For 11 crystals of space group P3m1, Poisson's ratio, elastic constant C44, elastic constant C33 and elastic constant C13 were computed at the PET-OMAD-S level using UPET and are summarized in the table.

| crystal | Poisson's ratio | C44 (GPa) | C33 (GPa) | C13 (GPa) |
|---|---|---|---|---|
| Zn3CdO4 | 0.3886 | 24.9 | 215 | 102.02 |
| InAuPdSb | 0.3828 | 39.2 | 170 | 77.65 |
| MgZn2S3 | 0.3307 | 20.5 | 122 | 42.26 |
| Zn2Hg2TeS3 | 0.3583 | 16.5 | 117 | 40.71 |
| Bi8Se3S | 0.3613 | 15.9 | 61 | 38.05 |
| Ga2In4As3P3 | 0.2929 | 25.6 | 120 | 34.67 |
| MgHg3Te2S2 | 0.3684 | 12.5 | 78 | 34.52 |
| Zn3HgTe2Se2 | 0.3604 | 12.0 | 99 | 34.22 |
| CdHg5Te3S3 | 0.3688 | 11.3 | 80 | 32.89 |
| Al2SbAs | 0.2800 | 25.7 | 115 | 31.26 |
| Cd3Te2Se | 0.3528 | 12.2 | 70 | 29.99 |

A higher elastic constant C13 is mostly accompanied by a higher elastic constant C33. Bi8Se3S deviates from this trend: its elastic constant C13 (38.05 GPa) exceeds that of Al2SbAs (31.26 GPa), yet its elastic constant C33 (61 GPa) is lower than that of Al2SbAs (115 GPa).